Crystals of space group P6_3/mmc and their basal-plane Drude plasma energy and basal-plane phonon-limited resistivity at 300 K

For 11 crystals of space group P6_3/mmc, the table gives basal-plane Drude plasma energy and basal-plane phonon-limited resistivity at 300 K. The values come from r2SCAN calculations run in the unnamed code.

| crystal | basal-plane Drude plasma energy (eV) | basal-plane phonon-limited resistivity at 300 K (μΩ cm) |
|---|---|---|
| Cu | 8.91 | 2 |
| Au | 9.07 | 3 |
| Rh | 8.18 | 8 |
| Cd | 7.87 | 11 |
| ReB2 | 4.59 | 13 |
| Pd | 6.35 | 16 |
| SrPdAs | 5.66 | 24 |
| Hf2S | 2.97 | 45 |
| Zr2S | 2.55 | 59 |
| OsB2 | 3.08 | 72 |
| RuB2 | 2.10 | 93 |

Basal-plane phonon-limited resistivity at 300 K ranges from 2 μΩ cm for Cu up to 93 μΩ cm for RuB2. On the whole, basal-plane Drude plasma energy runs against basal-plane phonon-limited resistivity at 300 K: where the basal-plane phonon-limited resistivity at 300 K is higher, the basal-plane Drude plasma energy tends to be lower.

Au and Cu go against this: Au has the higher basal-plane phonon-limited resistivity at 300 K of the two (3 μΩ cm against 2 μΩ cm), yet its basal-plane Drude plasma energy is higher, 9.07 eV against 8.91 eV. Split by whether they contain boron, the crystals differ in mean basal-plane phonon-limited resistivity at 300 K: 59 μΩ cm for those 3, 21 μΩ cm for the others.